We calculate the band gap and effective hole mass of 9 crystals of two elements. We use r2SCAN and run the calculations in GPAW 26.7.0. The table below shows the results. The crystal structures come from an earlier relaxation with r2SCAN+rVV10. No calculation gives the mean atomic mass. We take it from the formula.

```
crystal,band gap (eV),hole mass (mₑ),mean atomic mass (u)
MoCl6 (Im-3m),1.464,3.23,44
MoBr6 (Im-3m),0.814,2.44,82
CsF (rock salt),6.174,1.83,76
MoTe2 (P6_3/mmc),0.880,1.36,117
GeO (Cmce),2.096,0.97,44
MgO (rock salt),5.856,0.90,20
SnO (Cmce),1.626,0.74,67
TlF (rock salt),2.206,0.47,112
InF (rock salt),0.991,0.24,67
```

In this table the band gap and the effective hole mass show no clear relation. MoCl6 has the largest effective hole mass in the table, at 3.23 mₑ. InF has the smallest, at 0.24 mₑ. Group the crystals. Those that contain molybdenum (3 of them) average 2.34 mₑ in effective hole mass. The remaining ones average 0.86 mₑ.